Crystals of the Cu3Au type: density of states near the Fermi level, degree of spin polarisation near the Fermi level and net spin moment per atom

For 8 crystals of the Cu3Au type, density of states near the Fermi level, degree of spin polarisation near the Fermi level and net spin moment per atom were calculated with AM05 using VASP and are tabulated below. The formula alone gives the mean atomic mass. It is not a calculated result.

| crystal | DOS within 0.2 eV of the Fermi level (states/eV per atom) | mean atomic mass (u) | degree of spin polarisation (%) | net moment per atom (μB) |
|---|---|---|---|---|
| Ti3Mn | 1.700 | 49.63 | 0 | 0.5 |
| V3Zn | 1.554 | 54.55 | 2 | 0.1 |
| TiCo3 | 1.388 | 56.17 | 37 | 0.6 |
| MnNi3 | 1.183 | 57.75 | 13 | 1.1 |
| FeNi3 | 0.758 | 57.98 | 59 | 1.2 |
| Mn3Ge | 1.114 | 59.36 | 63 | 1.3 |
| GaNi3 | 0.967 | 61.45 | 39 | 0.2 |
| Co3Ir | 1.534 | 92.25 | 6 | 1.0 |

The highest degree of spin polarisation near the Fermi level belongs to Mn3Ge, at 63 %. The lowest degree of spin polarisation near the Fermi level belongs to Ti3Mn, at 0 %. Where the degree of spin polarisation near the Fermi level is higher, the density of states near the Fermi level is mostly lower. Compared with MnNi3, TiCo3 has the higher degree of spin polarisation near the Fermi level (37 % against 13 %), yet its density of states near the Fermi level of 1.388 states/eV per atom is higher than the 1.183 states/eV per atom of MnNi3.